# Density of states near the Fermi level, outward shift of the neighbours and defect formation energy in a set of point defects in crystals that contain nitrogen

This table covers 11 point defects in crystals that contain nitrogen. For each crystal it gives the density of states near the Fermi level, outward shift of the neighbours and defect formation energy. The values come from calculations with PBE, run in the unnamed code.

| crystal | crystal structure | defect | DOS within 0.4 eV of the Fermi level (states/eV per atom) | mean outward shift of neighbours (Å) | defect formation energy (eV) |
|---|---|---|---|---|---|
| HfMoN2 | P-6m2 | Mo vacancy, cell of 31 atoms | 0.48 | 0.195 | -0.3 |
| Nb2CN | Pmm2 | Nb vacancy (next to 4 C and 2 N), cell of 31 atoms | 0.46 | 0.156 | 4.3 |
| Hf2CN | C2/m | Hf vacancy (site 2 of 3), cell of 23 atoms | 0.30 | 0.096 | 6.0 |
| Zr4CN3 | Pmmm | C vacancy, cell of 31 atoms | 0.34 | 0.094 | 1.6 |
| WMoN2 | Pmm2 | W vacancy, cell of 31 atoms | 0.46 | 0.072 | -2.2 |
| Zr2Ti3N5 | R-3m | Zr-on-Ti antisite (site 1 of 2), cell of 40 atoms | 0.38 | 0.061 | 0.1 |
| TiNb3C2N2 | P-6m2 | C vacancy, cell of 31 atoms | 0.47 | 0.034 | 0.9 |
| Ta3Nb2VN6 | P3 | Nb vacancy (3-fold site), cell of 35 atoms | 0.25 | 0.030 | 4.5 |
| Hf2TiCN2 | I4/mmm | C-on-N antisite, cell of 30 atoms | 0.26 | -0.018 | 1.4 |
| Hf3InN4 | Pm-3m | Hf-on-In antisite, cell of 32 atoms | 0.29 | -0.022 | -4.6 |
| HfWN2 | P-6m2 | W-on-Hf antisite, cell of 36 atoms | 0.25 | -0.045 | 2.8 |

The outward shift of the neighbours ranges from -0.045 Å for the W-on-Hf antisite in HfWN2 to 0.195 Å for the Mo vacancy in HfMoN2. The table shows a tendency. The density of states near the Fermi level mostly grows with the outward shift of the neighbours. The Hf vacancy in Hf2CN and the C vacancy in TiNb3C2N2 go against this tendency. The outward shift of the neighbours of the Hf vacancy in Hf2CN is larger, at 0.096 Å against 0.034 Å. Yet its density of states near the Fermi level is lower, at 0.30 states/eV per atom against 0.47 states/eV per atom. The comparison of the Nb vacancy in Ta3Nb2VN6 with the Hf-on-In antisite in Hf3InN4 also runs against the tendency. The outward shift of the neighbours is 0.030 Å for the Nb vacancy in Ta3Nb2VN6 and -0.022 Å for the Hf-on-In antisite in Hf3InN4, so it is larger for the Nb vacancy in Ta3Nb2VN6. The density of states near the Fermi level is 0.25 states/eV per atom for the Nb vacancy in Ta3Nb2VN6 and 0.29 states/eV per atom for the Hf-on-In antisite in Hf3InN4, so it is lower for the Nb vacancy in Ta3Nb2VN6.

The defects are neutral. Their energies are for atoms exchanged with the pure elements.